The table below lists the electron affinity, minimum direct gap and ionisation energy of 12 films with (001) faces, calculated with PBE0@PBE in GPAW 26.7.0. For the structure relaxation, r2SCAN was used, which is not the method behind the values shown here.

```
crystal      crystal structure             film  electron affinity (eV)  minimum direct gap (eV)  ionisation energy (eV)
NaCl(001)            rock salt            5.6 Å                    1.11                    7.155                   8.271
BaBr2(001)                Pnma            9.9 Å                    1.37                    6.485                   7.804
YNbO4(001)                P2/c            7.9 Å                    2.41                    6.437                   8.761
LiH(001)             rock salt            4.0 Å                    1.29                    5.497                   5.091
NaIO4(001)              I4_1/a            5.9 Å                    4.53                    5.395                   9.921
SiO2(001)                 C2/c           13.7 Å                    3.70                    4.804                   8.501
AgReO4(001)             I4_1/a            8.7 Å                    4.43                    4.600                   8.924
C(001)                    Ia-3  4.5 Å, H-capped                    0.57                    4.408                   4.979
Ge(001)                diamond  4.3 Å, H-capped                    2.38                    3.883                   6.243
TaNO(001)               P2_1/c            5.2 Å                    3.71                    3.860                   7.528
SnO2(001)             P4_2/mnm            6.4 Å                    5.48                    3.167                   8.645
Li4HN(001)              I4_1/a            9.8 Å                    1.04                    2.767                   3.592
```

The highest ionisation energy in the table belongs to NaIO4(001) and the lowest ionisation energy to Li4HN(001). In most cases, the crystals whose electron affinity is larger are also those whose ionisation energy is higher. Ge(001) and NaCl(001) go against this tendency. The electron affinity is 2.38 eV for Ge(001) and 1.11 eV for NaCl(001), so it is larger for Ge(001), but the ionisation energy of Ge(001) is lower: 6.243 eV compared with 8.271 eV. The tendency is broken once more by TaNO(001) and YNbO4(001). Although the electron affinity of TaNO(001) is larger (3.71 eV against 2.41 eV), the ionisation energy of TaNO(001) is lower, with 7.528 eV against 8.761 eV. Among the crystals in the table, 6 contain oxygen. Their mean ionisation energy is 8.713 eV, compared with 5.997 eV for all others.